# Crystals that contain oxygen: computed maximum atomic spin moments

The table summarizes the maximum atomic spin moments computed for 17 crystals that contain oxygen, using the r2SCAN method as implemented in VASP. Structural relaxation was performed separately, using PBE+U, before the properties were computed. Unlike the other quantities, the mean atomic mass is fixed by the chemical formula and requires no calculation.

| crystal | structure | mean atomic mass (u) | max. spin moment of an atom (μB) |
|---|---|---|---|
| LiNbCoO4 | P4_322 | 31.82 | 2.6 |
| VMn2Pb2O8 | P2_1/m | 54.09 | 4.4 |
| K3Mn2BiO6 | Fddd | 44.35 | 4.5 |
| SrCdNi4O8 | Imm2 | 40.20 | 1.7 |
| Ca2Mn2CdO7 | Cmcm | 34.54 | 2.9 |
| Sr4CrIr3O12 | P-1 | 58.56 | 2.7 |
| VCu8O6 | P6_3cm | 43.69 | 1.6 |
| ZnFe2O3 | Pmmn | 37.51 | 3.6 |
| V4CdO8 | C2/m | 34.17 | 1.8 |
| LiFeSbO4 | Imma | 35.51 | 3.7 |
| CsVCuO4 | P31c | 44.48 | 0.6 |
| Sr2LuNi3O8 | P4/mmm | 46.73 | 1.1 |
| Ba3Nb2FeO9 | C2/m | 53.18 | 3.7 |
| K4Mn2O5 | P2_1/c | 31.48 | 3.7 |
| CaCoCO4 | Ccc2 | 25.00 | 2.5 |
| Y4CoO7 | P-1 | 43.88 | 2.5 |
| NaFeBO3 | C2/c | 22.94 | 3.6 |

The maximum atomic spin moments range from 0.6 μB for CsVCuO4 to 4.5 μB for K3Mn2BiO6. A clear connection between mean atomic mass and maximum atomic spin moment cannot be established from these data. When the crystals are divided according to whether they contain manganese, mean maximum atomic spin moments of 3.9 μB (for the 4 that do) and 2.4 μB (for the others) are obtained.